Calculated maximum shift of a host atom and defect formation energy of arsenic vacancies

The table below lists the maximum shift of a host atom and defect formation energy of 11 arsenic vacancies, as calculated with MACE-MPA-0+D3(BJ) in MACE.

| crystal | crystal structure | defect | max. shift of a host atom (Å) | defect formation energy (eV) |
|---|---|---|---|---|
| Li3As | P6/mmm | As vacancy, cell of 31 atoms | 0.08 | 3.545 |
| CoAs3 | Im-3 | As vacancy, cell of 31 atoms | 0.26 | 2.340 |
| Al3BAs4 | R3m | As vacancy (site 4 of 4), cell of 31 atoms | 0.41 | 2.851 |
| Mg6BiSbAs2 | C2 | As vacancy (site 1 of 2), cell of 29 atoms | 0.43 | 2.747 |
| GaAlAs2 | P-4m2 | As vacancy, cell of 31 atoms | 0.45 | 3.058 |
| Mg2AsI | P3m1 | As vacancy, cell of 35 atoms | 0.47 | 3.067 |
| AlGa5As6 | C222 | As vacancy (next to 4 Ga), cell of 23 atoms | 0.49 | 2.805 |
| InAs | zinc blende | As vacancy, cell of 31 atoms | 0.56 | 1.625 |
| Ga3As2P | P3m1 | As vacancy (site 1 of 2), cell of 23 atoms | 0.61 | 2.642 |
| GaIn4As5 | R3m | As vacancy (site 1 of 5), cell of 29 atoms | 0.61 | 1.679 |
| In5Sb2As3 | R3m | As vacancy (site 3 of 3), cell of 29 atoms | 1.33 | 1.544 |

A higher defect formation energy is, for the most part, accompanied by a smaller maximum shift of a host atom. One departure concerns the As vacancy in Mg2AsI and the As vacancy in CoAs3. With a defect formation energy of 3.067 eV, the As vacancy in Mg2AsI exceeds the As vacancy in CoAs3 (2.340 eV), while its maximum shift of a host atom, at 0.47 Å, is larger than that of the As vacancy in CoAs3, at 0.26 Å. Of the crystals in the table, 3 contain indium. Their mean defect formation energy is 1.616 eV, while that of the remaining crystals is 2.882 eV. The energies quoted refer to neutral defects and to exchange of atoms with the pure elements.